Density, mean nearest-neighbour distance and density of states near the Fermi level of crystals that contain tin, calculated values

Listed in this table are 6 crystals that contain tin, together with their density, mean nearest-neighbour distance and density of states near the Fermi level. All values were calculated with r2SCAN using VASP 6.6.1.

```
crystal	density (g/cm³)	mean nearest-neighbour distance (Å)	DOS within 0.2 eV of the Fermi level (states/eV per atom)
InAgSn (R3m)	8.1	2.95	0.4
Cu2PdSn (F-43m)	9.8	2.68	0.3
HfSnS4 (Cmmm)	5.2	2.51	0.0
Si7Sn (P3m1)	3.0	2.38	0.1
Sr2TaSnO6 (Fm-3m)	6.6	2.19	0.2
CuSnO2 (P2_1/m)	6.8	1.98	0.4
```

Crystals with a higher density tend, on the whole, to have a higher density of states near the Fermi level as well. Compare Cu2PdSn and CuSnO2: the density is higher for Cu2PdSn (9.8 g/cm³ against 6.8 g/cm³), whereas the density of states near the Fermi level of Cu2PdSn is lower (0.3 states/eV per atom against 0.4 states/eV per atom). This does not follow the tendency.